We calculated the formation energy, volume per atom and density of 19 crystals that contain nitrogen. The method was LAK, and the program was VASP. The column for mean atomic mass needs no calculation. The formula of each crystal determines it.

| crystal | structure | formation energy (eV/atom) | volume per atom (Å³) | density (g/cm³) | mean atomic mass (u) |
|---|---|---|---|---|---|
| HfTa2N3 | P-6m2 | −1.05 | 11.416 | 14.119 | 97 |
| Ta3MoN4 | P-6m2 | −1.01 | 10.915 | 13.213 | 87 |
| WMo3N2 | Imm2 | −0.22 | 12.454 | 11.104 | 83 |
| In6AsN5 | P31m | −0.15 | 17.964 | 6.423 | 69 |
| InN | NiAs type | 0.21 | 13.390 | 7.988 | 64 |
| NbN | NiAs type | −1.26 | 10.950 | 8.107 | 53 |
| GaInN2 | P3m1 | −0.36 | 13.947 | 6.327 | 53 |
| GeSn2N4 | P2_1/m | 0.05 | 15.547 | 5.586 | 52 |
| YGaN2 | P4/mmm | −0.75 | 12.933 | 5.991 | 47 |
| HfV4N5 | I4/m | −1.27 | 9.684 | 7.755 | 45 |
| YScAlN3 | P3m1 | −1.59 | 11.633 | 4.826 | 34 |
| VN | NiAs type | −1.18 | 8.719 | 6.185 | 32 |
| V2SiS2N2 | P-6m2 | −0.90 | 11.788 | 4.470 | 32 |
| Ca2N | R-3m | −0.83 | 24.308 | 2.144 | 31 |
| MgGeN2 | Pna2_1 | −0.73 | 12.022 | 4.315 | 31 |
| Al2PN | P-4m2 | −0.85 | 14.962 | 2.745 | 25 |
| KCSN | Pbcm | −0.64 | 20.393 | 1.978 | 24 |
| ScBN2 | P3m1 | −0.75 | 10.564 | 3.292 | 21 |
| AlBPN | P3m1 | −0.86 | 11.588 | 2.965 | 21 |

Of all crystals listed, Ca2N has the largest volume per atom (24.308 Å³). VN has the smallest volume per atom (8.719 Å³). Sorting by volume per atom roughly sorts the crystals by formation energy as well. Where the volume per atom is larger, the formation energy is usually higher. Ca2N and WMo3N2 run against this trend. Ca2N has the larger volume per atom (24.308 Å³ against 12.454 Å³). Yet its formation energy is lower, at −0.83 eV/atom against −0.22 eV/atom. Compare YScAlN3 and AlBPN. Their volumes per atom are 11.633 Å³ and 11.588 Å³, nearly equal. Their formation energies are −1.59 eV/atom and −0.86 eV/atom, clearly different. 3 crystals in the table contain vanadium. Their mean volume per atom is 10.064 Å³. The remaining crystals average 14.062 Å³.